The Debye temperature, band gap and Poisson's ratio of 15 crystals of four elements fill the table below. None of these numbers is measured. VASP computes them all with PBE.

```
crystal,structure,elastic Debye temperature (K),band gap (eV),Poisson's ratio
Sc2SiGeO7,Cm,578.8,4.3,0.318
Cu3AgSO,R3m,159.0,1.1,0.424
Na4VSbAs4,I222,182.6,0.9,0.342
MgCd2Te2S,Imm2,183.6,0.9,0.342
LaSc2AlN4,P2/m,591.5,0.4,0.267
BaZnAsF,P4/nmm,243.6,0.3,0.292
ZnSnAsP,Cc,302.6,0.2,0.256
AlGaPN,P222_1,546.8,0.0,0.257
ZnSnPF,P4/mmm,243.2,0.0,0.321
CdHg2Te2Se,P3m1,142.1,0.0,0.344
Mn6Ga2CN,P4/mmm,608.6,0.0,0.261
GaInSbP,P3m1,247.0,0.0,0.279
Al3BSb2As2,Pmm2,338.8,0.0,0.262
LiMgOs2O6,R32,457.0,0.0,0.330
ScCuTeO,Pmm2,314.7,0.0,0.291
```

The highest Debye temperature belongs to Mn6Ga2CN (608.6 K) and the lowest to CdHg2Te2Se (142.1 K). Where the Debye temperature is higher, the Poisson's ratio tends to be lower. The trend does not hold for Sc2SiGeO7 and ZnSnAsP. The Debye temperature of Sc2SiGeO7 (578.8 K) exceeds that of ZnSnAsP (302.6 K), while the Poisson's ratio of Sc2SiGeO7 (0.318) is higher than the 0.256 of ZnSnAsP. The 3 crystals that contain nitrogen have a mean Debye temperature of 582.3 K, while the others average 282.8 K.